We list 21 crystals of three elements in the table below. Each row shows the bulk modulus and elastic constant C11 of one crystal. These values were computed with MACE-MPA-0 in MACE.

| crystal | bulk modulus (GPa) | C11 (GPa) |
|---|---|---|
| Mg4MnO5 (R-3m) | 147 | 291.59 |
| SrZrO2 (R3m) | 97 | 155.52 |
| HoOs2Ge2 (I4/mmm) | 151 | 217.60 |
| Rb3K3Bi2 (P-6m2) | 10 | 15.03 |
| GaIn3As4 (P3m1) | 53 | 83.13 |
| Nb3Mo3C4 (P4mm) | 324 | 508.76 |
| Si2SnC (I-42d) | 88 | 104.75 |
| CsCdCl3 (cubic perovskite) | 26 | 46.14 |
| TaNb5N6 (P-62m) | 406 | 659.42 |
| Co3Ni2Ru (P3m1) | 205 | 365.23 |
| Ti3Si3N8 (P-6) | 122 | 164.75 |
| Cd5CuO6 (P31m) | 95 | 121.29 |
| Ba4SrO5 (I4/m) | 66 | 116.43 |
| Na5AuSb2 (R-3m) | 24 | 40.91 |
| Sr4SeS3 (Pm-3m) | 46 | 100.92 |
| V3AlC2 (P6_3/mmc) | 232 | 389.08 |
| YIn2N3 (P-3m1) | 149 | 273.45 |
| Sr3Al2O6 (I4/mmm) | 120 | 188.20 |
| In2TeSe (P4/mmm) | 40 | 52.70 |
| Sr3ZnO (Pm-3m) | 31 | 53.71 |
| CoNi2Cu (P3m1) | 178 | 307.08 |

Crystals with a higher elastic constant C11 mostly have a higher bulk modulus as well. Mg4MnO5 and HoOs2Ge2 go against this tendency. The elastic constant C11 of Mg4MnO5 is higher, at 291.59 GPa against 217.60 GPa. Yet its bulk modulus is lower, at 147 GPa against 151 GPa. 3 crystals in the table contain nitrogen. Their mean elastic constant C11 is 365.87 GPa. The mean for the other crystals is 175.45 GPa. The elastic constant C11 ranges from 15.03 GPa for Rb3K3Bi2 to 659.42 GPa for TaNb5N6.